The table below lists the maximum gap near the Fermi level and defect formation energy of 9 point defects in crystals that contain barium, all calculated with r2SCAN in the unnamed code.

| crystal | crystal structure | defect | max. gap near the Fermi level (eV) | defect formation energy (eV) |
|---|---|---|---|---|
| Ba3CaCl4F4 | I4mm | Ba vacancy (site 1 of 2), cell of 23 atoms | 3.1 | 10.212 |
| BaMn2Sb2 | I4/mmm | Ba vacancy, cell of 24 atoms | 0.6 | 3.950 |
| Ba2TiPbO6 | P4mm | Pb-on-Ba antisite, cell of 40 atoms | 1.6 | 4.415 |
| BaO2 | Pnma | O vacancy (site 1 of 2), cell of 23 atoms | 3.9 | 0.660 |
| BaAl2Se2S2 | Cccm | Se vacancy, cell of 41 atoms | 2.5 | 3.662 |
| BaSnP2O8 | C2/m | O interstitial, cell of 37 atoms | 4.7 | 2.024 |
| Ba2TaBiO6 | R-3 | O interstitial, cell of 41 atoms | 3.1 | 0.752 |
| BaLiAgGeSe4 | I-4 | Li interstitial, cell of 33 atoms | 1.1 | -0.110 |
| Ba3SrMo4O16 | P1 | O interstitial, cell of 25 atoms | 3.4 | 1.153 |

Comparing the maximum gap near the Fermi level and the defect formation energy column, we find no clear trend between them.

We consider neutral defects only, with energies given for atoms exchanged with the pure elements.